The table lists the band gaps of 12 crystals with the zinc-blende structure, which I calculated with WC in FLEUR MaX-R8.1. I used structures that had been relaxed beforehand with r2SCAN. I list the mean atomic mass for reference. It comes from the formula, not from the calculations.

```json
[
  {"crystal": "BN", "mean atomic mass (u)": 12.4, "band gap (eV)": 4.344},
  {"crystal": "BP", "mean atomic mass (u)": 20.9, "band gap (eV)": 1.155},
  {"crystal": "VN", "mean atomic mass (u)": 32.5, "band gap (eV)": 0.000},
  {"crystal": "BAs", "mean atomic mass (u)": 42.9, "band gap (eV)": 1.102},
  {"crystal": "AlAs", "mean atomic mass (u)": 51.0, "band gap (eV)": 1.341},
  {"crystal": "MgSe", "mean atomic mass (u)": 51.6, "band gap (eV)": 2.497},
  {"crystal": "BSb", "mean atomic mass (u)": 66.3, "band gap (eV)": 0.673},
  {"crystal": "InP", "mean atomic mass (u)": 72.9, "band gap (eV)": 0.453},
  {"crystal": "InAs", "mean atomic mass (u)": 94.9, "band gap (eV)": 0.000},
  {"crystal": "CdSe", "mean atomic mass (u)": 95.7, "band gap (eV)": 0.395},
  {"crystal": "GaBi", "mean atomic mass (u)": 139.4, "band gap (eV)": 0.000},
  {"crystal": "HgTe", "mean atomic mass (u)": 164.1, "band gap (eV)": 0.000}
]
```

In the series BN 4.344 eV, BP 1.155 eV, BAs 1.102 eV, BSb 0.673 eV, where one element moves down a group, the band gap falls at each step. As a tendency, the crystals whose mean atomic mass is higher have a smaller band gap. An exception to this tendency: BSb has a mean atomic mass of 66.3 u, above the 32.5 u of VN, but its band gap (0.673 eV) is larger than that of VN (0.000 eV). Taking the 4 crystals that contain boron separately, I get a mean band gap of 1.819 eV. The other crystals average 0.586 eV.